**Minimum direct gap, ionisation energy and electron affinity for a set of films with (11-20) faces**

The table lists minimum direct gap, ionisation energy and electron affinity for 11 films with (11-20) faces. All values were calculated with PBE in GPAW 26.7.0. The geometries used here were relaxed with PBEsol first.

| crystal | crystal structure | film | minimum direct gap (eV) | ionisation energy (eV) | electron affinity (eV) |
|---|---|---|---|---|---|
| CdZnS2(11-20) | R3m | 7.9 Å | 2.1 | 6.075 | 4.0 |
| RbKCl2(11-20) | R-3m | 4.5 Å | 4.2 | 5.730 | 1.5 |
| Cd3TeSe2(11-20) | P3m1 | 6.6 Å | 1.5 | 5.454 | 3.9 |
| Zn2TeS(11-20) | R3m | 8.1 Å | 2.0 | 5.453 | 3.5 |
| Al2GaAs2P(11-20) | P3m1 | 5.9 Å | 0.5 | 5.345 | 5.0 |
| Ga3AsP2(11-20) | P3m1 | 5.8 Å | 0.6 | 5.258 | 4.9 |
| MgBeO2(11-20) | P3m1 | 10.5 Å | 3.5 | 5.225 | 1.8 |
| Si3SnC4(11-20) | P3m1 | 6.4 Å | 0.9 | 5.061 | 4.2 |
| CdGeAsP(11-20) | R3m | 8.1 Å | 0.4 | 4.737 | 4.5 |
| GeTe(11-20) | R3m | 4.2 Å | 0.7 | 4.311 | 3.8 |
| BaPbS2(11-20) | R-3m | 4.3 Å | 2.6 | 4.183 | 1.6 |

The largest minimum direct gap belongs to RbKCl2(11-20). The smallest belongs to CdGeAsP(11-20). The minimum direct gap and the electron affinity tend to move in opposite directions. CdZnS2(11-20) and GeTe(11-20) go against the tendency. The minimum direct gap is larger for CdZnS2(11-20), at 2.1 eV against 0.7 eV. Its electron affinity is still larger, at 4.0 eV against 3.8 eV. Averaged over the 3 crystals that contain phosphorus, the minimum direct gap is 0.5 eV. The remaining crystals give 2.2 eV.